This table collects calculated values of density, mean nearest-neighbour distance and formation energy for 10 crystals of space group Amm2. The calculations used PBEsol as implemented in VASP 6.6.1. The column of mean atomic masses is taken from the formulas rather than computed.

| crystal | density (g/cm³) | mean nearest-neighbour distance (Å) | formation energy (eV/atom) | mean atomic mass (u) |
|---|---|---|---|---|
| Rb2CaSnBrCl5 | 3.0 | 2.85 | -1.81 | 58.69 |
| Al3InAs4 | 4.3 | 2.48 | -0.36 | 61.93 |
| Nb2PtW | 14.3 | 2.74 | -0.20 | 141.18 |
| SrHf2PbO6 | 9.1 | 2.15 | -3.08 | 74.78 |
| RuPbTeO3 | 8.0 | 2.13 | -0.66 | 80.64 |
| GaCuTeS | 5.4 | 2.37 | -0.31 | 73.23 |
| NbAlRu | 8.0 | 2.59 | -0.34 | 73.65 |
| BeSiCO | 3.0 | 1.74 | -1.00 | 16.28 |
| La2Ni4Si3Ge | 6.9 | 2.48 | -0.81 | 66.95 |
| LuHfAlO5 | 7.4 | 1.98 | -3.34 | 57.55 |

On the whole, the crystals with the higher density are also those with the higher mean atomic mass. One exception is LuHfAlO5. Its density of 7.4 g/cm³ exceeds the 4.3 g/cm³ of Al3InAs4, but its mean atomic mass (57.55 u) is lower than that of Al3InAs4 (61.93 u). The atoms in Al3InAs4 are heavier than those in LuHfAlO5. They also occupy more room, 24.1 Å³ per atom against 12.9 Å³. The volume difference is the larger effect, and it makes Al3InAs4 the less dense crystal.